# Results for crystals of space group I-4m2: mean nearest-neighbour distance and elastic constant C12

Runs with PET-MAD-S 1.6 in UPET give the mean nearest-neighbour distance and elastic constant C12 of 18 crystals of space group I-4m2 shown below.

| crystal | mean nearest-neighbour distance (Å) | C12 (GPa) |
|---|---|---|
| Mg5TeS4 | 2.50 | 28 |
| Hg5TeSe4 | 2.71 | 26 |
| Be2Cd3Se4S | 2.43 | 30 |
| LiTa2InN4 | 2.17 | 208 |
| AlB2As3 | 2.17 | 27 |
| MgZn4O5 | 1.97 | 77 |
| Zn5TeSe2S2 | 2.42 | 29 |
| Ga2InSb2N | 2.41 | 66 |
| AlIn2As2P | 2.52 | 29 |
| ZrTi2WC4 | 2.19 | 98 |
| Y2ScInN4 | 2.31 | 90 |
| Sn4Pb | 2.87 | 19 |
| Al3SbAs2 | 2.51 | 25 |
| Mg3Hg2Te5 | 2.81 | 21 |
| ZnCd2Te3 | 2.75 | 21 |
| CaMgHN | 2.25 | 68 |
| GaIn2As3 | 2.56 | 24 |
| YInMoSiS8 | 2.26 | 28 |

Of all entries, LiTa2InN4 has the highest elastic constant C12, 208 GPa, and Sn4Pb the lowest, 19 GPa. As a rule, where the mean nearest-neighbour distance is larger, the elastic constant C12 is lower. Exceptions exist, among them Ga2InSb2N and AlB2As3. The mean nearest-neighbour distance of Ga2InSb2N is larger (2.41 Å versus 2.17 Å), while its elastic constant C12 is higher (66 GPa versus 27 GPa). Be2Cd3Se4S and YInMoSiS8 likewise go against the tendency. The mean nearest-neighbour distance of Be2Cd3Se4S is larger (2.43 Å against 2.26 Å), while its elastic constant C12 is higher (30 GPa against 28 GPa for YInMoSiS8). With almost equal mean nearest-neighbour distances (2.17 Å and 2.19 Å), LiTa2InN4 and ZrTi2WC4 still differ clearly in elastic constant C12: 208 GPa against 98 GPa. The mean elastic constant C12 is 108 GPa for the 4 crystals that contain nitrogen and 34 GPa for all others.

Whether every crystal listed can be made remains open, since calculations of this kind do not show it. Some exist only on paper.